### Results for films that contain nitrogen: mean nearest-neighbour distance and surface energy

The table lists the mean nearest-neighbour distance and surface energy of 10 films that contain nitrogen, which we calculate with MACE-MPA-0+D3(BJ) in MACE.

```
crystal        crystal structure    film  mean nearest-neighbour distance (Å)  surface energy (J/m²)
In2PN(11-20)                P3m1   3.9 Å                                 2.19                  0.690
GeN2(001)                   Pa-3   4.7 Å                                 1.57                  1.117
ScGaN2(11-20)               P3m1   8.5 Å                                 1.94                  1.631
Al3PN2(100)                 Imm2  10.0 Å                                 1.94                  1.644
MgGeN2(100)               Pna2_1   8.3 Å                                 1.87                  2.092
LiMgN(001)                  Pnma   5.0 Å                                 1.99                  2.222
MgSiN2(110)                I-42d   4.9 Å                                 1.77                  2.656
P3N5(100)                   Imm2   5.2 Å                                 1.56                  2.688
Sc4InN5(100)                C2/m   9.2 Å                                 2.10                  3.421
NbN(110)                  I4_1md   5.1 Å                                 2.16                  3.421
```

The mean nearest-neighbour distance spans from 1.56 Å for P3N5(100) to 2.19 Å for In2PN(11-20). The surface energy does not follow the mean nearest-neighbour distance in any clear way across these crystals.